Computed values for crystals of space group R-3m that contain silicon: density and volume per atom

I calculated the density and volume per atom of 11 crystals of space group R-3m that contain silicon with PBE, using the unnamed code, and put the results in the table below. The average atomic mass is fixed by the formula, so it doesn't depend on the calculations.

| crystal | mean atomic mass (u) | density (g/cm³) | volume per atom (Å³) |
|---|---|---|---|
| SiTe4H | 90 | 6.335 | 23.6 |
| Mo3Si | 79 | 5.521 | 23.8 |
| SiGe7 | 67 | 4.763 | 23.4 |
| VSi | 40 | 4.497 | 14.6 |
| Ti2Si3 | 36 | 3.884 | 15.4 |
| Si4Se3 | 50 | 3.805 | 21.8 |
| YSi6 | 37 | 3.579 | 17.1 |
| Mo2Si5 | 47 | 3.374 | 23.4 |
| Mg2Si3N3 | 22 | 2.677 | 13.6 |
| Be2Si3 | 20 | 2.650 | 12.8 |
| Si4S | 29 | 2.232 | 21.5 |

The volume per atom ranges from 12.8 Å³ for Be2Si3 up to 23.8 Å³ for Mo3Si. I see a tendency for a larger volume per atom to come with a higher mean atomic mass, with a few entries that don't follow it. I'd point to Si4S and VSi as one exception. The volume per atom is 21.5 Å³ for Si4S and 14.6 Å³ for VSi, while the mean atomic mass is 29 u for Si4S and 40 u for VSi, so the mean atomic mass of Si4S is lower despite its larger volume per atom.